**Computed volume per atom, formation energy and maximum atomic spin moment of selected crystals that contain gadolinium**

For 9 crystals that contain gadolinium, we calculated the volume per atom, formation energy and maximum atomic spin moment with PBE, using VASP 6.6.1, and collect the results in the following table. The mean atomic mass in the table is not a result of the calculations. It follows directly from the chemical formula.

```
crystal          structure  volume per atom (Å³)  formation energy (eV/atom)  mean atomic mass (u)  max. spin moment of an atom (μB)
GdYBi2                R-3m                 32.25                       -0.92                   166                              6.76
GdMn2Sb2             P-3m1                 24.95                       -0.23                   102                              6.80
Gd3InC               Pm-3m                 24.69                       -0.49                   120                              6.82
GdCuSb            P6_3/mmc                 22.73                       -0.70                   114                              6.87
LiGdSO              P4/nmm                 16.22                       -2.43                    53                              6.77
GdN              rock salt                 15.47                       -1.59                    86                              6.81
GdY2Fe9                R3m                 15.21                       -0.04                    70                              6.59
GdNbO4                Cmmm                 13.87                       -3.00                    52                              6.76
GdAlO3    cubic perovskite                 10.44                       -3.21                    46                              6.77
```

Looking down the table, one sees that the mean atomic mass mostly follows the volume per atom: crystals with a larger volume per atom usually have a higher mean atomic mass. GdMn2Sb2 is an exception to this trend: its volume per atom is larger than that of Gd3InC (24.95 Å³ against 24.69 Å³), yet its mean atomic mass is lower (102 u against 120 u).

Averaged over the 3 crystals that contain oxygen, the volume per atom is 13.51 Å³. For the others, the mean is 22.55 Å³. Among the crystals in the table, GdYBi2 has the largest volume per atom (32.25 Å³) and GdAlO3 has the smallest volume per atom (10.44 Å³).